# Results for point defects in crystals that contain sulfur, gap between filled and empty levels and maximum atomic spin moment

For 6 point defects in crystals that contain sulfur, the gap between filled and empty levels and maximum atomic spin moment were computed with PBEsol in GPAW 26.7.0. The table shows them. The geometries come from a prior relaxation with PBE.

```
crystal  crystal structure                              defect  gap between filled and empty levels (eV)  max. spin moment of an atom (μB)
HfS2                     –  S vacancy, sheet, cell of 35 atoms                                       0.0                             0.001
Cd3SeS2               P3m1   Cd interstitial, cell of 25 atoms                                       0.0                             0.001
Li2S          antifluorite          Cd-doped, cell of 48 atoms                                       0.2                             0.156
CsLiSO4               P6_3         S vacancy, cell of 27 atoms                                       1.7                             0.932
Pt4Se7S                  –   Fe-doped, sheet, cell of 24 atoms                                       0.1                             1.829
MnSO4                 Cmcm    S interstitial, cell of 37 atoms                                       1.3                             4.429
```

There is a tendency for the gap between filled and empty levels to be larger in crystals whose maximum atomic spin moment is larger. Compare Fe-doped Pt4Se7S with Cd-doped Li2S: maximum atomic spin moment 1.829 μB against 0.156 μB, gap between filled and empty levels 0.1 eV against 0.2 eV. The maximum atomic spin moment of Fe-doped Pt4Se7S is larger, and still its gap between filled and empty levels is smaller.